# Computed maximum gap near the Fermi level and change in volume per atom of tellurium-doped crystals

For 19 tellurium-doped crystals, PBEsol calculations in VASP yield the maximum gap near the Fermi level and change in volume per atom shown in the table.

| crystal | crystal structure | defect | max. gap near the Fermi level (eV) | change in volume (%) |
|---|---|---|---|---|
| InAs | zinc blende | Te-doped, cell of 32 atoms | 0.205 | 1.848 |
| InAlSb2 | I-42d | Te-doped, cell of 32 atoms | 0.353 | 1.374 |
| Cs2PdBr4 | P4/mmm | Te-doped, cell of 28 atoms | 0.388 | 0.653 |
| InP | wurtzite | Te-doped, cell of 36 atoms | 0.548 | 2.320 |
| K3Li3AsP | R3m | Te-doped, cell of 32 atoms | 0.940 | 2.449 |
| AgI | wurtzite | Te-doped, cell of 36 atoms | 1.075 | -0.656 |
| AlAs | zinc blende | Te-doped, cell of 32 atoms | 1.125 | 1.173 |
| Mg2AsCl | P3m1 | Te-doped, −1.2% biaxial strain in the (0001) plane, cell of 36 atoms | 1.129 | 2.091 |
| CuI | zinc blende | Te-doped, cell of 32 atoms | 1.171 | -0.412 |
| Al2GaAs3 | Imm2 | Te-doped, cell of 30 atoms | 1.331 | 1.613 |
| Mg4AsBr3Cl2 | P-62m | Te-doped, cell of 30 atoms | 1.372 | 1.176 |
| Al2Se3 | Cc | Te-doped, cell of 30 atoms | 1.437 | 1.483 |
| CsAgBr2 | Cmcm | Te-doped, cell of 32 atoms | 1.518 | 0.950 |
| LiAgCl2 | R3m | Te-doped, cell of 28 atoms | 1.881 | 2.077 |
| Cs2YAgCl6 | Fm-3m | Te-doped, cell of 30 atoms | 2.318 | 2.143 |
| NaCa2TlI6 | Amm2 | Te-doped, cell of 30 atoms | 2.622 | -0.387 |
| CaCl2 | Pnnm | Te-doped, cell of 24 atoms | 2.918 | 0.564 |
| NaI | rock salt | Te-doped, cell of 32 atoms | 2.939 | 0.072 |
| NaCl | Immm | Te-doped, +0.75% biaxial strain in the (110) plane, cell of 32 atoms | 3.042 | 2.854 |

Te-doped NaCl tops the table in change in volume per atom with 2.854 %. Te-doped AgI sits at the bottom with -0.656 %. These results do not tie the change in volume per atom to the maximum gap near the Fermi level in any consistent way. The 4 crystals that contain iodine have a mean change in volume per atom of -0.346 %, the others 1.651 %.